### Results for point defects in crystals that contain titanium: density of states near the Fermi level and defect formation energy

We ran PBEsol calculations in VASP for 8 point defects in crystals that contain titanium, and the table shows the resulting density of states near the Fermi level and defect formation energy.

```
crystal,crystal structure,defect,DOS within 0.4 eV of the Fermi level (states/eV per atom),defect formation energy (eV)
Ti2AuPt,P4/mmm,"Pt-on-Ti antisite, cell of 32 atoms",1.1,0.09
Ti2SiGe,P2_1/m,"Ti vacancy (site 2 of 4), cell of 31 atoms",0.5,3.23
TiNbN2,I4_1/amd,"Nb-on-Ti antisite, cell of 32 atoms",0.5,1.50
ZrTi3Si8,C222,"Si-on-Ti antisite (site 1 of 2), cell of 24 atoms",0.4,3.93
ZrHfTi2N4,Pmmm,"Hf vacancy, cell of 31 atoms",0.4,4.19
Zr2Ti3N5,R-3m,"H interstitial, cell of 41 atoms",0.4,1.68
HfTiCN,R3m,"Hf-on-Ti antisite, cell of 28 atoms",0.3,-0.14
CaTiB4C4,P4/m,"Ti vacancy, cell of 39 atoms",0.2,3.63
```

At the upper end of the density of states near the Fermi level range is the Pt-on-Ti antisite in Ti2AuPt, with 1.1 states/eV per atom. At the lower end is the Ti vacancy in CaTiB4C4, with 0.2 states/eV per atom. Knowing the density of states near the Fermi level of a crystal here tells you little about its defect formation energy. These are neutral defects, and the energies assume atoms are exchanged with the pure elements.